Distance to the site's neighbours, change in volume per atom and density of states near the Fermi level of point defects in crystals that contain platinum from calculation

The following table gives the distance to the site's neighbours, change in volume per atom and density of states near the Fermi level for 12 point defects in crystals that contain platinum. These values come from PBE+D3(BJ) calculations carried out in VASP 6.6.1.

| crystal | crystal structure | defect | mean distance to neighbours (Å) | change in volume (%) | DOS within 0.4 eV of the Fermi level (states/eV per atom) |
|---|---|---|---|---|---|
| Pt2Se3S | P3m1 | 16.7% I | 2.7658 | 5.3 | 0.353 |
| Pt4Te3Se5 | P3m1 | Bi-doped, cell of 36 atoms | 2.7374 | 0.5 | 0.346 |
| Pt3Se5S | P3m1 | 20% Cl | 2.6056 | 2.1 | 0.437 |
| Pt3Te2Se4 | P3m1 | S-doped, cell of 36 atoms | 2.4575 | -0.6 | 0.298 |
| PtPBr | P3m1 | Se-doped, cell of 27 atoms | 2.5436 | -4.7 | 0.264 |
| PtSnSe4 | P-3m1 | Al-doped, cell of 24 atoms | 2.5906 | -3.1 | 0.196 |
| Pt5Se8S2 | P-3m1 | 12.5% Sb | 2.6309 | 1.5 | 0.285 |
| Pt2Te2SeS | Pm | 12.5% As | 2.5525 | 0.2 | 0.299 |
| PtSnSe3S | P3m1 | N-doped, cell of 24 atoms | 2.2008 | -3.9 | 0.183 |
| PtSe2 | CdI2 type | As-doped, +1.6% biaxial strain in the (0001) plane, cell of 27 atoms | 2.5254 | -0.2 | 0.244 |
| PdPtSe4 | P2/m | I-doped, cell of 24 atoms | 2.6924 | 2.5 | 0.387 |
| TaPt2Se2S4 | P-3m1 | P-doped, cell of 36 atoms | 2.3717 | -1.3 | 0.332 |

A higher density of states near the Fermi level is, in most cases, accompanied by a larger change in volume per atom. The trend does not hold for P-doped TaPt2Se2S4 and Pt5Se8S2 with 12.5% Sb. Although the density of states near the Fermi level of P-doped TaPt2Se2S4 is higher (0.332 states/eV per atom compared with 0.285 states/eV per atom), its change in volume per atom is smaller, at -1.3 % against 1.5 %. Of the crystals in the table, Pt3Se5S with 20% Cl has the highest density of states near the Fermi level (0.437 states/eV per atom) and N-doped PtSnSe3S the lowest density of states near the Fermi level (0.183 states/eV per atom).